Density, maximum zone-centre phonon frequency without LO shift, mean nearest-neighbour distance and formation energy across crystals of space group Immm, calculated values

For 11 crystals of space group Immm I calculated the density, maximum zone-centre phonon frequency without LO shift, mean nearest-neighbour distance and formation energy with PBEsol in VASP. The results are in the table that follows.

| crystal | density (g/cm³) | max. phonon at Γ, no LO shift (cm⁻¹) | mean nearest-neighbour distance (Å) | formation energy (eV/atom) |
|---|---|---|---|---|
| W2Mo | 16.098 | 233.16 | 2.638 | 0.38 |
| NbMo3 | 9.992 | 269.73 | 2.725 | −0.09 |
| Pt2Mo | 18.105 | 185.96 | 2.715 | −0.40 |
| SnPb2Se2S | 7.457 | 186.38 | 2.954 | −0.50 |
| SnPb2S3 | 6.958 | 208.70 | 2.902 | −0.52 |
| K2PtS2 | 4.739 | 351.40 | 2.707 | −0.97 |
| K2ZnO2 | 3.347 | 502.46 | 2.261 | −1.20 |
| Na2NiO2 | 3.726 | 595.26 | 2.051 | −1.23 |
| SrCd2O3 | 6.710 | 556.26 | 2.283 | −1.60 |
| Ti3SnO8 | 4.987 | 777.21 | 1.958 | −2.77 |
| NaLi2F3 | 2.707 | 437.28 | 2.019 | −2.84 |

I find the highest maximum zone-centre phonon frequency without LO shift for Ti3SnO8, 777.21 cm⁻¹, and the lowest maximum zone-centre phonon frequency without LO shift for Pt2Mo, 185.96 cm⁻¹. Crystals with a higher maximum zone-centre phonon frequency without LO shift tend to have a smaller mean nearest-neighbour distance, though not in every case. One exception is SnPb2S3: its maximum zone-centre phonon frequency without LO shift is higher than that of Pt2Mo (208.70 cm⁻¹ against 185.96 cm⁻¹), yet its mean nearest-neighbour distance is larger (2.902 Å against 2.715 Å). A further counterexample is SrCd2O3 compared with NaLi2F3. The maximum zone-centre phonon frequency without LO shift of SrCd2O3 is higher (556.26 cm⁻¹ vs. 437.28 cm⁻¹), while its mean nearest-neighbour distance of 2.283 Å is larger than the 2.019 Å I computed for NaLi2F3. Mean maximum zone-centre phonon frequency without LO shift: 607.80 cm⁻¹ for the 4 crystals that contain oxygen, 267.52 cm⁻¹ for the others.